Crystals that contain zinc: calculated band gap, mean nearest-neighbour distance and density

Listed are 13 crystals that contain zinc with their band gap, mean nearest-neighbour distance and density, as calculated by revPBE in GPAW. Mean atomic masses were determined from the formulae and are not outputs of the calculations.

| crystal | structure | mean atomic mass (u) | band gap (eV) | mean nearest-neighbour distance (Å) | density (g/cm³) |
|---|---|---|---|---|---|
| ZnAl2S4 | spinel | 35.4 | 2.507 | 2.3944 | 3.13 |
| Zn2SiGeP4 | I-4 | 44.4 | 1.226 | 2.3259 | 3.63 |
| MgZnO2 | R3m | 30.4 | 1.649 | 2.0074 | 4.02 |
| MgZnO2 | P3m1 | 30.4 | 1.749 | 2.0121 | 4.02 |
| CdZnS2 | P-4m2 | 60.5 | 1.413 | 2.4429 | 4.27 |
| ZnSiN2 | R3m | 30.4 | 0.508 | 1.8017 | 4.59 |
| ZnIn4HgS8 | F-43m | 70.1 | 0.690 | 2.5590 | 4.93 |
| MgZnO2 | R-3m | 30.4 | 2.354 | 2.1515 | 5.00 |
| ZnCdSe2 | P-4m2 | 83.9 | 0.755 | 2.5670 | 5.13 |
| ZnCdTeSe | Pmm2 | 96.1 | 0.531 | 2.6352 | 5.27 |
| ZnCdTe2 | P-4m2 | 108.2 | 0.753 | 2.7581 | 5.36 |
| YZn | CsCl type | 77.1 | 0.000 | 3.1203 | 5.48 |
| Y2ZnHg | Heusler | 110.9 | 0.000 | 3.1949 | 7.34 |

- Values of the mean nearest-neighbour distance range from 1.8017 Å for ZnSiN2 to 3.1949 Å for Y2ZnHg.
- A larger mean nearest-neighbour distance mostly goes with a higher mean atomic mass.
- An exception is seen for YZn and ZnCdTeSe: YZn has the larger mean nearest-neighbour distance of the two (3.1203 Å against 2.6352 Å), yet its mean atomic mass is lower (77.1 u against 96.1 u).